**Cadmium-doped crystals: calculated substitution energy, change in volume per atom and distance to the site's neighbours**

This table gives substitution energy, change in volume per atom and distance to the site's neighbours for 10 cadmium-doped crystals. The values are not measured. They were calculated with MACE-MPA-0, using MACE 0.3.16.

| crystal | crystal structure | defect | substitution energy (eV) | change in volume (%) | mean distance to neighbours (Å) |
|---|---|---|---|---|---|
| LuCu2O4 | I4_1/a | Cd-doped, cell of 28 atoms | −0.1 | 3.1 | 2.21 |
| Cu2ZnSnS4 | Pmn2_1 | Cd-doped, cell of 32 atoms | 0.4 | 1.6 | 2.55 |
| Al2Cu | I4/mcm | Cd-doped, cell of 24 atoms | 0.5 | 1.5 | 3.00 |
| Al4CuPt | I422 | Cd-doped, cell of 24 atoms | 0.7 | 1.2 | 3.04 |
| MnZn | CsCl type | Cd-doped, cell of 32 atoms | 0.8 | 2.0 | 2.71 |
| PtSi | Pnma | Cd-doped, cell of 32 atoms | 0.9 | 1.7 | 2.75 |
| CaSi2 | R-3m | Cd-doped, cell of 24 atoms | 2.0 | −0.5 | 2.99 |
| Sc2GaN3 | P-3m1 | Cd-doped, cell of 24 atoms | 2.3 | 3.5 | 2.32 |
| Sc2AlInN4 | Pmm2 | Cd-doped, cell of 32 atoms | 3.0 | 3.6 | 2.41 |
| WSi2 | I4/mmm | Cd-doped, cell of 48 atoms | 4.6 | 0.7 | 2.72 |

As a rule of thumb for this table, the larger the change in volume per atom, the smaller the distance to the site's neighbours. Not every pair of crystals follows it. The tendency does not hold for Cd-doped Al2Cu and Cd-doped WSi2. For Cd-doped Al2Cu, the change in volume per atom is 1.5 % and the distance to the site's neighbours is 3.00 Å. For Cd-doped WSi2, they are 0.7 % and 2.72 Å. So Cd-doped Al2Cu has the larger change in volume per atom but the larger distance to the site's neighbours.

A further exception is Cd-doped Al4CuPt compared with Cd-doped CaSi2. The change in volume per atom of Cd-doped Al4CuPt is larger (1.2 % versus −0.5 %), while its distance to the site's neighbours is larger (3.04 Å versus 2.99 Å). The distance to the site's neighbours is largest for Cd-doped Al4CuPt, at 3.04 Å, and smallest for Cd-doped LuCu2O4, at 2.21 Å. Two conventions apply to the defect energies: the defects are neutral, and atoms are exchanged with the pure elements.